**Mean nearest-neighbour distance, band gap and effective electron mass for a set of crystals of two elements**

The table below lists the mean nearest-neighbour distance, band gap and effective electron mass of 9 crystals of two elements, calculated with PBEsol in GPAW. I added the mean atomic mass for comparison. It comes from the formula, not from the calculations.

```
crystal            mean nearest-neighbour distance (Å)  mean atomic mass (u)  band gap (eV)  electron mass (mₑ)
Y2Se3 (P-3m1)                                   2.8187                  82.9            1.0                0.38
K2S3 (Cmc2_1)                                   2.5065                  34.9            1.2                0.56
SiGe2 (I-4m2)                                   2.4175                  57.8            0.4                0.26
Ga2S3 (R-3c)                                    2.4017                  47.1            0.5                0.07
PbF2 (P2_12_12_1)                               2.3114                  81.7            4.1                0.72
In2O3 (R-3)                                     2.1217                  55.5            1.2                0.18
ZrO2 (P2_1/c)                                   2.0775                  41.1            3.6                1.41
AlN (P6_3/mmc)                                  1.9110                  20.5            3.3                0.31
SiO2 (P6_3/mmc)                                 1.6180                  20.0            5.5                0.59
```

ZrO2 has the largest effective electron mass in the table, 1.41 mₑ, and Ga2S3 the smallest, 0.07 mₑ. Looking down the columns, the crystals with the larger band gap usually also have the larger effective electron mass.

This does not hold for SiO2 and ZrO2. Although SiO2 has a larger band gap, 5.5 eV against 3.6 eV, its effective electron mass of 0.59 mₑ is smaller than the 1.41 mₑ of ZrO2. Taking the 3 crystals that contain oxygen on their own, their effective electron mass averages 0.73 mₑ, against 0.38 mₑ for the rest.